With r2SCAN in VASP 6.6.1, the maximum shift of a host atom, defect formation energy, density of states near the Fermi level and outward shift of the neighbours were calculated for 7 point defects in crystals that contain tungsten. The table collects the results.

| crystal | crystal structure | defect | max. shift of a host atom (Å) | defect formation energy (eV) | DOS within 0.4 eV of the Fermi level (states/eV per atom) | mean outward shift of neighbours (Å) |
|---|---|---|---|---|---|---|
| TaWMoSi6 | Cm | Ta-on-Si antisite (next to 3 Mo, 5 Si and 2 Ta), cell of 27 atoms | 0.1 | 2.045 | 0.206 | 0.052 |
| W2Si3Ge | Amm2 | Si-on-W antisite (next to 2 Ge and 8 Si), cell of 36 atoms | 0.1 | 5.154 | 0.218 | 0.032 |
| TaWMo2C4 | P3m1 | C vacancy (next to 6 Mo), cell of 31 atoms | 0.0 | 2.018 | 0.344 | 0.027 |
| TaWMo2N4 | P2/m | Ta vacancy, cell of 31 atoms | 0.1 | 1.466 | 0.417 | 0.004 |
| WMo3 | P4/mmm | W-on-Mo antisite (next to 8 Mo), cell of 32 atoms | 0.0 | −0.009 | 0.558 | 0.002 |
| W4Si7Ge | Amm2 | Si vacancy (site 3 of 5), cell of 23 atoms | 0.1 | 2.320 | 0.315 | −0.027 |
| AlWMo2 | Heusler | Mo-on-Al antisite, cell of 32 atoms | 0.0 | −0.155 | 0.827 | −0.037 |

Of all entries, the Ta-on-Si antisite in TaWMoSi6 has the largest outward shift of the neighbours (0.052 Å) and the Mo-on-Al antisite in AlWMo2 the smallest (−0.037 Å). Crystals with a higher density of states near the Fermi level mostly have a smaller outward shift of the neighbours, though not every pair follows this. Against this tendency, the Ta vacancy in TaWMo2N4 has a higher density of states near the Fermi level than the Si vacancy in W4Si7Ge (0.417 states/eV per atom against 0.315 states/eV per atom) but a larger outward shift of the neighbours (0.004 Å against −0.027 Å). For the crystals that contain tantalum, 3 in number, the mean outward shift of the neighbours is 0.028 Å. The rest come to −0.007 Å. For the defects, which are all neutral, energies are given relative to the pure elements as the source and sink of atoms.